Calculations with r2SCAN+rVV10 in the unnamed code gave the volume per atom and shear modulus shown here. The table contains 17 crystals that contain sulfur.

| crystal | volume per atom (Å³) | shear modulus (GPa) |
|---|---|---|
| ZrSeS (P3m1) | 24.24 | 24 |
| Sn2SeS (Pmc2_1) | 25.95 | 21 |
| TaCu3S4 (P-43m) | 20.20 | 28 |
| ZrHf2TiS8 (P2/m) | 21.76 | 27 |
| CS2 (Pa-3) | 26.00 | 4 |
| GaInS2 (P6_3mc) | 23.90 | 20 |
| Cr3AlCd2S8 (R-3m) | 19.22 | 35 |
| Al2S3 (R-3c) | 17.13 | 61 |
| SiPbS4 (P-4m2) | 23.83 | 16 |
| Ga2CoS4 (P-3m1) | 18.99 | 19 |
| ZrMoS4 (P-6m2) | 20.21 | 24 |
| Ga2Te2S (Cc) | 28.69 | 16 |
| SnS (Pnma) | 24.57 | 22 |
| HfPdS4 (P2/m) | 20.47 | 23 |
| Sb2Te2S (R3m) | 29.55 | 13 |
| AlInS3 (R3c) | 19.35 | 42 |
| GeS (Pnma) | 21.17 | 23 |

The largest value of the shear modulus is 61 GPa, for Al2S3. The smallest is 4 GPa, for CS2. Crystals with a larger volume per atom mostly have a lower shear modulus. This is a tendency, and exceptions occur. Against the trend, the shear modulus of ZrHf2TiS8 is higher than that of Ga2CoS4, at 27 GPa against 19 GPa. This holds although the volume per atom of ZrHf2TiS8 is larger, at 21.76 Å³ against 18.99 Å³. Sn2SeS is a further exception. Its volume per atom is larger than that of SiPbS4, at 25.95 Å³ against 23.83 Å³. Its shear modulus is nevertheless higher, at 21 GPa against 16 GPa. The volume per atom is almost equal for Ga2CoS4 (18.99 Å³) and AlInS3 (19.35 Å³). The shear modulus is 19 GPa for Ga2CoS4 and 42 GPa for AlInS3.